Below are 8 crystals that contain mercury with their Poisson's ratio, minimum optical phonon frequency, maximum zone-centre phonon frequency without LO shift and volume per atom, each calculated with Stillinger-Weber using LAMMPS.

```json
[
  {"crystal": "Zn2CdHg2Te5", "structure": "Imm2", "Poisson's ratio": 0.332, "min. optical phonon at Γ (cm⁻¹)": 33.4, "max. phonon at Γ, no LO shift (cm⁻¹)": 267.3, "volume per atom (Å³)": 31.51},
  {"crystal": "Zn5Hg2Te6Se", "structure": "Imm2", "Poisson's ratio": 0.334, "min. optical phonon at Γ (cm⁻¹)": 29.8, "max. phonon at Γ, no LO shift (cm⁻¹)": 300.3, "volume per atom (Å³)": 28.91},
  {"crystal": "Zn2HgTe3", "structure": "P1", "Poisson's ratio": 0.394, "min. optical phonon at Γ (cm⁻¹)": 30.1, "max. phonon at Γ, no LO shift (cm⁻¹)": 239.3, "volume per atom (Å³)": 28.42},
  {"crystal": "Hg6TeSe3S2", "structure": "Pm", "Poisson's ratio": 0.344, "min. optical phonon at Γ (cm⁻¹)": 38.0, "max. phonon at Γ, no LO shift (cm⁻¹)": 333.4, "volume per atom (Å³)": 27.91},
  {"crystal": "ZnCd2Hg2Se5", "structure": "Imm2", "Poisson's ratio": 0.304, "min. optical phonon at Γ (cm⁻¹)": 40.0, "max. phonon at Γ, no LO shift (cm⁻¹)": 303.4, "volume per atom (Å³)": 26.80},
  {"crystal": "Hg7SeS6", "structure": "Imm2", "Poisson's ratio": 0.341, "min. optical phonon at Γ (cm⁻¹)": 32.7, "max. phonon at Γ, no LO shift (cm⁻¹)": 347.1, "volume per atom (Å³)": 25.54},
  {"crystal": "Zn3HgSe4", "structure": "Cm", "Poisson's ratio": 0.321, "min. optical phonon at Γ (cm⁻¹)": 60.5, "max. phonon at Γ, no LO shift (cm⁻¹)": 327.2, "volume per atom (Å³)": 24.00},
  {"crystal": "Zn2CdHgS4", "structure": "Cm", "Poisson's ratio": 0.324, "min. optical phonon at Γ (cm⁻¹)": 74.6, "max. phonon at Γ, no LO shift (cm⁻¹)": 449.6, "volume per atom (Å³)": 22.24}
]
```

No crystal here exceeds Zn2HgTe3 in Poisson's ratio (0.394), and none falls below ZnCd2Hg2Se5 (0.304). Crystals with a higher minimum optical phonon frequency tend to have a lower Poisson's ratio, though not in every case. Hg6TeSe3S2 runs against this trend. Its minimum optical phonon frequency is higher than that of Zn5Hg2Te6Se (38.0 cm⁻¹ against 29.8 cm⁻¹), yet its Poisson's ratio is higher (0.344 against 0.334). The mean Poisson's ratio is 0.351 for the 4 crystals that contain tellurium and 0.323 for all other entries.